Calculations with TASK in GPAW provided the minimum direct gap, effective electron mass and effective hole mass of the 11 crystals that contain gallium in the table. The calculations used crystal structures that had been relaxed with PBEsol. Mean atomic masses were computed from the formula of each crystal and are not results of the calculations.

```
crystal      structure  minimum direct gap (eV)  electron mass (mₑ)  mean atomic mass (u)  hole mass (mₑ)
Ga3SbP2          I-4m2                     1.33               0.214                  65.5           0.192
Ga2AgAuS4       P222_1                     1.54               0.186                  71.6           0.581
Ga2InN3          I-4m2                     1.60               0.142                  49.4           0.332
AlGaInP3          P3m1                     2.18               0.194                  50.7           0.307
GaN           wurtzite                     3.14               0.204                  41.9           0.463
GaP        zinc blende                     3.30               0.297                  50.3           0.244
AlGa2N3             Cc                     3.79               0.245                  34.7           0.517
ScGaN2            R-3m                     3.83               0.505                  35.7           0.654
AlGa3O6             Cm                     4.54               0.332                  33.2           3.065
AlGaO3             R3m                     4.71               0.349                  28.9           0.891
GaAl3N4             Pm                     4.98               0.298                  25.8           0.701
```

In general, the effective electron mass is larger where the minimum direct gap is larger. Compared with ScGaN2, GaAl3N4 has a larger minimum direct gap (4.98 eV against 3.83 eV) and nevertheless a smaller effective electron mass (0.298 mₑ against 0.505 mₑ).